### A table of volume per atom and formation energy for crystals that contain sulfur

11 crystals that contain sulfur were calculated with PBE in VASP. The table gives their volume per atom and formation energy. Do not count the mean atomic mass among the results. You can work it out from the formula.

| crystal | structure | mean atomic mass (u) | volume per atom (Å³) | formation energy (eV/atom) |
|---|---|---|---|---|
| SnPbTeS | Pmmn | 121.39 | 29.87 | -0.38 |
| MgPbSeS | Pmm2 | 85.63 | 26.53 | -0.81 |
| Zn3CdTeSe2S | Cmm2 | 78.27 | 25.57 | -0.61 |
| Ga2TeS | P4/mmm | 74.78 | 22.66 | -0.01 |
| Nd3AlFeS7 | P6_3 | 61.66 | 21.57 | -1.86 |
| Sm3CrBeS7 | P6_3 | 61.38 | 20.81 | -1.89 |
| Er3CrBeS7 | P6_3 | 65.60 | 19.53 | -1.87 |
| Mg2SeS | R-3m | 39.91 | 19.30 | -1.32 |
| Mn2Cu4SiGeS8 | Pm | 45.08 | 19.04 | -0.46 |
| AlGaS3 | R3c | 38.58 | 18.09 | -0.75 |
| Li4TiS3O | Cmc2_1 | 20.87 | 16.84 | -1.56 |

Start with the extremes. SnPbTeS has the largest volume per atom in the table, at 29.87 Å³. Li4TiS3O has the smallest, at 16.84 Å³. Now compare volume per atom and mean atomic mass. Crystals with a larger volume per atom mostly have a higher mean atomic mass as well. This is a tendency, not a strict rule. Not every pair follows the trend. For Nd3AlFeS7 the volume per atom is 21.57 Å³ and the mean atomic mass is 61.66 u. For Er3CrBeS7 they are 19.53 Å³ and 65.60 u. So Nd3AlFeS7 has the larger volume per atom, but its mean atomic mass is lower.